The table lists the band gap and formation energy of 15 crystals that contain cadmium, as calculated with PW91 in SIESTA 5.4.2. Mean atomic masses are taken from the formulas and are not results of the calculations.

| crystal | structure | band gap (eV) | formation energy (eV/atom) | mean atomic mass (u) |
|---|---|---|---|---|
| CdHg4Te5 | I-4m2 | 0.00 | −0.2758 | 155 |
| HgCdTe2 | R3m | 0.00 | −0.3238 | 142 |
| Cd2Hg2Te3S | Pm | 0.00 | −0.3438 | 130 |
| CdHgTeSe | R3m | 0.00 | −0.3999 | 130 |
| CdHgTeS | P3m1 | 0.00 | −0.3608 | 118 |
| ZnCdTe2 | R3m | 0.63 | −0.3664 | 108 |
| Sr2Cd5Pd5 | P-6m2 | 0.00 | −0.4967 | 106 |
| CdHgS2 | Pmn2_1 | 0.39 | −0.5225 | 94 |
| CdSnS2 | P4/mmm | 0.00 | −0.6064 | 74 |
| CsKY2Cd2N4 | I-42m | 0.26 | −0.5785 | 63 |
| CdZnS2 | P-3m1 | 0.77 | −0.5666 | 60 |
| ZnCdO2 | P4/mmm | 0.00 | −1.2079 | 52 |
| Sr3CdFe2O6 | C2/m | 0.00 | −2.0643 | 49 |
| CdCo3O4 | P3m1 | 0.00 | −0.8071 | 44 |
| V2Cd2O7 | C2/m | 2.39 | −2.1549 | 40 |

- When the crystals are compared by mean atomic mass, those with the higher values are mostly found to have a higher formation energy too.
- An exception is found for CdSnS2 and CdZnS2: the mean atomic mass of CdSnS2 is higher (74 u against 60 u), yet its formation energy is lower (−0.6064 eV/atom against −0.5666 eV/atom).
- Among the listed crystals, 4 contain oxygen. Their mean formation energy is −1.5585 eV/atom, against −0.4401 eV/atom for the others.
- Among the listed crystals, the formation energy is highest for CdHg4Te5, at −0.2758 eV/atom, and lowest for V2Cd2O7, at −2.1549 eV/atom.